## Band gap, mean nearest-neighbour distance, effective electron mass and density of crystals of two elements

Each row of the table belongs to one of 6 crystals of two elements and gives band gap, mean nearest-neighbour distance, effective electron mass and density, calculated with AM05+U in VASP.

```
crystal    structure  band gap (eV)  mean nearest-neighbour distance (Å)  electron mass (mₑ)  density (g/cm³)
BeSe     zinc blende          2.544                                 2.23                 0.3              4.3
CdSe     zinc blende          0.559                                 2.65                 0.1              5.6
TiO2          P3_121          3.635                                 1.83                 1.3              2.2
HfO2          P3_121          4.718                                 1.94                 0.6              4.8
ZrO2          P3_121          4.851                                 1.96                 0.8              2.7
ZnSe     zinc blende          1.891                                 2.42                 0.1              5.5
```

Crystals with a larger band gap mostly have a larger effective electron mass as well, though not without exceptions. Against the trend, the effective electron mass of HfO2 (0.6 mₑ) is smaller than that of TiO2 (1.3 mₑ), even though the band gap of HfO2 is larger, 4.718 eV against 3.635 eV. With 4.851 eV, ZrO2 has the largest band gap in the table, while CdSe has the smallest, 0.559 eV. A mean band gap of 1.665 eV belongs to the 3 crystals that contain selenium. For the remaining crystals it is 4.401 eV.